### Results for point defects in crystals that contain hafnium: change in volume per atom and density of states near the Fermi level

For 9 point defects in crystals that contain hafnium, change in volume per atom and density of states near the Fermi level were calculated with rev-vdW-DF2 using VASP. The results are given below.

| crystal | crystal structure | defect | change in volume (%) | DOS within 0.4 eV of the Fermi level (states/eV per atom) |
|---|---|---|---|---|
| HfNbTe4 | P-6m2 | 6.25% As | 0.936 | 0.52 |
| HfReSe2S2 | P-6m2 | As-doped, +2.4% biaxial strain in the (0001) plane, cell of 24 atoms | -0.852 | 0.47 |
| HfTaTe2S2 | P3m1 | 12.5% Br | 0.396 | 0.46 |
| HfTiSe4 | P-3m1 | 6.25% Cl | -0.584 | 0.36 |
| HfTiTe2Se2 | Pm | As-doped, cell of 24 atoms | -1.639 | 0.34 |
| HfTaSnSe6 | P3m1 | Al-doped, cell of 36 atoms | -1.654 | 0.34 |
| Hf2TaSe6 | P-3m1 | Sb-doped, cell of 36 atoms | 0.537 | 0.29 |
| HfPtTe2S2 | Pm | Cl-doped, cell of 24 atoms | 2.168 | 0.28 |
| ZrHf3Te4Se4 | P3m1 | P-doped, cell of 36 atoms | -0.552 | 0.26 |

The density of states near the Fermi level ranges from 0.26 states/eV per atom for P-doped ZrHf3Te4Se4 to 0.52 states/eV per atom for HfNbTe4 with 6.25% As. In this table, change in volume per atom and density of states near the Fermi level appear unrelated.